Computed values for films with (100) faces: electron affinity, surface energy, ionisation energy and minimum direct gap

The table below gives the electron affinity, surface energy, ionisation energy and minimum direct gap of 11 films with (100) faces, calculated with PBE in VASP 6.6.1.

```
crystal           crystal structure    film  electron affinity (eV)  surface energy (J/m²)  ionisation energy (eV)  minimum direct gap (eV)
Sc5InN6(100)                   C2/m   9.6 Å                   2.917                   2.51                     3.5                    0.857
Ga5Sb2As3(100)                   C2   9.4 Å                   3.666                   0.69                     4.5                    0.861
Sc2GeTe2Se2(100)               Imm2   8.5 Å                   4.082                   0.20                     4.6                    0.637
GaIn2Sb3(100)                 I-4m2   4.6 Å                   4.016                   0.31                     4.8                    0.746
Ga2InAs3(100)                 I-4m2   4.2 Å                   3.932                   0.40                     5.1                    1.146
Ga2InAsP2(100)                 Imm2   4.0 Å                   3.597                   0.46                     5.4                    1.844
Al3PN2(100)                    Imm2   6.7 Å                   3.381                   1.13                     5.5                    2.301
SrZrO3(100)                    Pnma  11.8 Å                   2.142                   1.08                     5.8                    3.617
Ag3BrCl2(100)                  Immm   4.0 Å                   3.899                   0.07                     5.9                    2.580
ZrHfO4(100)                    P2_1  10.2 Å                   3.725                   1.50                     7.2                    3.525
MgZnF4(100)                 P-42_1m   7.1 Å                   4.292                   0.53                     8.9                    4.559
```

Of the crystals listed, Sc5InN6(100) has the highest surface energy (2.51 J/m²) and Ag3BrCl2(100) the lowest surface energy (0.07 J/m²). On the whole, a higher surface energy goes with a smaller electron affinity.

One departure from the tendency involves MgZnF4(100) and Ag3BrCl2(100). Although MgZnF4(100) has the higher surface energy of the two, at 0.53 J/m² against 0.07 J/m², its electron affinity of 4.292 eV is larger than the 3.899 eV of Ag3BrCl2(100). ZrHfO4(100) and Ga2InAsP2(100) likewise break the trend. The surface energy of ZrHfO4(100) is higher, at 1.50 J/m² compared with 0.46 J/m², whereas its electron affinity is larger: 3.725 eV against 3.597 eV for Ga2InAsP2(100).